Using VASP 6.6.1 with AM05, we computed the volume per atom and formation energy of 14 crystals that contain nickel, and the table reports the results. The mean atomic mass needs no calculation, since it follows from the chemical formula alone.

| crystal | structure | volume per atom (Å³) | mean atomic mass (u) | formation energy (eV/atom) |
|---|---|---|---|---|
| NiSi2 | I4/mmm | 12.3 | 38 | -0.122 |
| YNi2B2C | I4/mmm | 10.5 | 40 | -0.539 |
| Al3NiCuRu | Amm2 | 12.6 | 51 | -0.556 |
| Al3NiCuRh | Amm2 | 12.6 | 51 | -0.666 |
| YNi2P2 | I4/mmm | 13.6 | 54 | -1.131 |
| LiGaNi3Cu3 | Amm2 | 11.2 | 55 | -0.115 |
| LiNi3Cu3Ge | Amm2 | 11.2 | 56 | -0.106 |
| NiCu | WC type | 10.8 | 61 | 0.023 |
| YNi5 | P6/mmm | 13.0 | 64 | -0.309 |
| TaNiSi2 | Pmn2_1 | 12.9 | 74 | -0.451 |
| Fe2Ni5Pt | P4/mmm | 11.2 | 75 | -0.108 |
| TaGaNi3Cu3 | Pmmm | 12.0 | 77 | -0.085 |
| NiPdGe | P4/nmm | 13.3 | 79 | -0.521 |
| NiPdPt4Si3 | Pm | 13.6 | 114 | -0.718 |

The values of the formation energy span a range between YNi2P2, at -1.131 eV/atom, and NiCu, at 0.023 eV/atom. A higher formation energy is mostly accompanied by a smaller volume per atom in this set, though not in every case.

Compared with YNi2B2C, TaGaNi3Cu3 has a higher formation energy (-0.085 eV/atom versus -0.539 eV/atom) but a volume per atom that is larger (12.0 Å³ versus 10.5 Å³), contrary to the general tendency. The tendency likewise fails for NiPdGe and Al3NiCuRh. At -0.521 eV/atom, the formation energy of NiPdGe is higher than the -0.666 eV/atom of Al3NiCuRh, while its volume per atom, at 13.3 Å³, is larger than that of Al3NiCuRh (12.6 Å³).